A table of band gap, density and minimum optical phonon frequency for crystals that contain mercury

Calculations with r2SCAN in the unnamed code provide the band gap, density and minimum optical phonon frequency of the 15 crystals that contain mercury gathered in the table below.

| crystal | band gap (eV) | density (g/cm³) | min. optical phonon at Γ (cm⁻¹) |
|---|---|---|---|
| Mg2CdHg3O6 (C2/m) | 1.8 | 8.31 | 69.01 |
| CaHgGeSe3 (P-6) | 0.8 | 4.83 | 35.23 |
| Mg2ZnHgSe4 (P4mm) | 0.0 | 5.84 | -57.57 |
| ZnCdHgTe3 (Imm2) | 0.6 | 6.39 | 24.09 |
| Cd2Hg2Te3Se (P3m1) | 0.0 | 6.66 | 19.07 |
| ZnHg4S5 (I-4m2) | 0.2 | 6.94 | 13.70 |
| Cd2HgSeS2 (Imm2) | 0.7 | 5.89 | 28.08 |
| ZnHgSeS (Pmm2) | 0.5 | 6.47 | 34.80 |
| HgCdTe2 (Pmn2_1) | 0.3 | 6.67 | 17.87 |
| BaHgSe2 (R-3m) | 2.2 | 4.67 | 51.40 |
| Mg2ZnHg3O6 (C2/m) | 1.9 | 8.40 | 82.40 |
| Cd3HgSe4 (P3m1) | 0.5 | 6.10 | 21.45 |
| Al3Hg (P-6m2) | 0.0 | 6.53 | 34.87 |
| Zn2Hg2TeS3 (P3m1) | 0.0 | 6.34 | 16.37 |
| Hg2TeS (R3m) | 0.0 | 7.59 | 15.89 |

As far as this set of crystals is concerned, the band gap gives no clear indication of the density. The highest density in the table belongs to Mg2ZnHg3O6 and the lowest to BaHgSe2, the two values being 8.40 g/cm³ and 4.67 g/cm³. Among the 7 crystals that contain selenium, the density is 5.78 g/cm³ on average, while the remaining crystals give a mean of 7.15 g/cm³.

The phonon frequencies are listed in the table below, with imaginary frequencies written as negative numbers by convention, so any negative entry marks a structure that is unstable in this form.